# Crystals that contain lanthanum and their calculated longitudinal speed of sound and maximum zone-centre phonon frequency without LO shift

The following values are calculated, not measured: longitudinal speed of sound and maximum zone-centre phonon frequency without LO shift for 18 crystals that contain lanthanum, obtained with SevenNet-l3i5 in SevenNet 0.13.0.

| crystal | longitudinal speed of sound (km/s) | max. phonon at Γ, no LO shift (cm⁻¹) |
|---|---|---|
| RbLaHf2O6 (P4/mmm) | 5.99 | 742.08 |
| La2MgGeO6 (P4/mmm) | 6.59 | 701.51 |
| La2AlBiO6 (R-3) | 4.82 | 580.00 |
| LaInCu2O4 (C2/m) | 4.93 | 631.42 |
| La2ScAlO6 (R-3) | 6.66 | 695.82 |
| LaYTa2O8 (C2) | 5.36 | 782.98 |
| LaCr2B6 (Immm) | 8.22 | 877.56 |
| LaTaGe2O8 (I-4m2) | 6.16 | 839.91 |
| LaYFe2O6 (P-3m1) | 6.33 | 706.23 |
| La2MnSiO6 (P-1) | 5.87 | 712.57 |
| Na3CaLaSe4 (P-43m) | 3.98 | 232.71 |
| NaLaSi2O6 (P4/mmm) | 7.45 | 893.45 |
| LaLuAl2O6 (Fm-3m) | 7.00 | 792.53 |
| LiLaRu2O6 (P4/mmm) | 5.92 | 656.05 |
| CaLaPd4As4 (C2/m) | 3.80 | 232.45 |
| La2YAg3O6 (C2/m) | 4.77 | 576.88 |
| La3GaO (Pm-3m) | 3.64 | 283.02 |
| KLaHf2O6 (Pmm2) | 5.78 | 739.72 |

The maximum zone-centre phonon frequency without LO shift and the longitudinal speed of sound broadly rise together. Crystals with a higher maximum zone-centre phonon frequency without LO shift mostly also have a higher longitudinal speed of sound. This does not hold for LaYTa2O8 and La2ScAlO6. Although the maximum zone-centre phonon frequency without LO shift of LaYTa2O8 is higher (782.98 cm⁻¹ compared with 695.82 cm⁻¹), its longitudinal speed of sound is lower (5.36 km/s compared with 6.66 km/s). La3GaO shows the lowest longitudinal speed of sound (3.64 km/s), and LaCr2B6 the highest (8.22 km/s).